Here we have calculated the minimum direct gap, electron affinity and ionisation energy for 9 films with (100) faces, using optB86b-vdW as the method and VASP as the program, and collected the results in a table. It is important to know that the atomic positions and cell shapes came from an earlier relaxation with PBEsol.

```
crystal          crystal structure             film  minimum direct gap (eV)  electron affinity (eV)  ionisation energy (eV)
YVO4(100)                 I4_1/amd           10.7 Å                     2.96                    4.69                     7.4
PbCl2(100)                    Pnma           11.3 Å                     2.85                    3.10                     5.9
ZnCd4Se2S3(100)               Imm2            8.2 Å                     1.64                    4.38                     6.0
Pb5TeSe4(100)                 C2/m           18.9 Å                     0.50                    4.12                     4.6
Ga2O3(100)                    C2/m           11.9 Å                     2.29                    4.93                     7.2
Si2Ge3Sn(100)                I-4m2  6.1 Å, H-capped                     1.03                    3.56                     4.6
TiO2(100)                 P4_2/mnm            4.6 Å                     3.28                    4.90                     8.2
YNbO4(100)                    P2_1           15.3 Å                     2.62                    4.41                     7.0
NaN3(100)                     C2/m           17.7 Å                     4.07                    1.62                     5.6
```

Averaged over the 4 crystals that contain oxygen, the ionisation energy is 7.5 eV. For all the other crystals, the average is 5.3 eV. As a rule of thumb for this table, a higher ionisation energy mostly comes with a larger electron affinity, even if not every pair of crystals follows it. The comparison of PbCl2(100) with Pb5TeSe4(100) goes against the trend. Although PbCl2(100) has the higher ionisation energy of the two, 5.9 eV rather than 4.6 eV, its electron affinity is smaller: 3.10 eV against 4.12 eV.